We calculated the band gaps of 10 crystals that contain scandium with SCAN, using VASP, and collected the results in the table. The crystal structures were relaxed beforehand with another method, PBE. You can get the mean atomic mass from the formula alone, without any calculation of the crystal.

| crystal | band gap (eV) | mean atomic mass (u) |
|---|---|---|
| ScAuGe (P4/nmm) | 0.00 | 104.9 |
| ScInO3 (R3m) | 0.00 | 41.6 |
| Sc4AlInBN7 (Cm) | 0.35 | 30.7 |
| Y2ScBN4 (Pmm2) | 0.45 | 36.2 |
| Sc4InN5 (I4/mmm) | 0.63 | 36.5 |
| Sc3AlB2N6 (Cm) | 1.95 | 22.3 |
| Ba2ScNbO6 (Amm2) | 1.96 | 50.9 |
| CsScHf2O6 (P4/mmm) | 2.07 | 63.1 |
| ScPb2SbO6 (Fm-3m) | 2.97 | 67.7 |
| LaSc2AlO6 (R3) | 4.76 | 35.2 |

Take the 3 crystals that contain indium. Their mean band gap is 0.33 eV, against 2.02 eV for the others. Sorting by mean atomic mass does not sort the crystals by band gap in any clear way, so the two seem unrelated in this table.